The table lists the formation energy and product of resistivity and mean free path of 7 crystals of four elements, calculated at the r2SCAN level with the unnamed plane-wave code.

```
crystal,structure,formation energy (eV/atom),resistivity × mean free path (×10⁻¹⁶ Ω m²)
TiNbCN,P4/mmm,-1.213,7.1
SrCuAgGe2,I-4m2,-0.351,14.2
Zr2Ta2CN,P3m1,-0.930,18.1
Al3NiCuIr,P4mm,-0.656,18.2
Ta2VCN2,Pm,-0.905,18.8
TaNbRuW,F-43m,-0.127,20.9
Ga2InAsN2,P3m1,-0.140,61.8
```

A higher formation energy is, for the most part, accompanied by a larger product of resistivity and mean free path. This tendency is not without exceptions. Although SrCuAgGe2 has the higher formation energy (−0.351 eV/atom against −0.905 eV/atom for Ta2VCN2), its product of resistivity and mean free path of 14.2 ×10⁻¹⁶ Ω m² is smaller than that of Ta2VCN2, 18.8 ×10⁻¹⁶ Ω m². Among the crystals considered, TaNbRuW has the highest formation energy (−0.127 eV/atom), while TiNbCN has the lowest (−1.213 eV/atom).